**Exercise: band gap and static permittivity across crystals of space group Fm-3m that contain hydrogen**

Consider 14 crystals of space group Fm-3m that contain hydrogen. For each of them, band gap and static permittivity were calculated with PBEsol, using VASP, and the results are collected in the table.

```
crystal    band gap (eV)  static relative permittivity
CsB3H3              4.11                           5.3
KB3H3               4.88                           5.5
Rb2PtH6             3.92                           5.6
K2PtH6              3.85                           5.7
Cs2PtH6             3.77                           5.8
Na2PtH6             3.35                           7.0
K2NaAlH6            2.26                           8.3
Cs2NaAlH6           2.10                           9.2
Sr2OsH6             2.33                          10.3
Ca2OsH6             2.62                          11.2
Ba2OsH6             1.87                          11.2
Na2LiAlH6           2.49                          11.7
Mg2OsH6             3.23                          16.2
Zn2FeH6             2.03                          89.3
```

The band gap ranges from 1.87 eV for Ba2OsH6 up to 4.88 eV for KB3H3. As a rule, though not without exceptions, a larger band gap goes with a lower static permittivity in this table.

Against the tendency, Mg2OsH6 combines a larger band gap than Cs2NaAlH6 (3.23 eV against 2.10 eV) with a static permittivity that is higher (16.2 against 9.2). Among the crystals, 3 contain aluminium. Their mean band gap is 2.28 eV, while that of the others is 3.27 eV.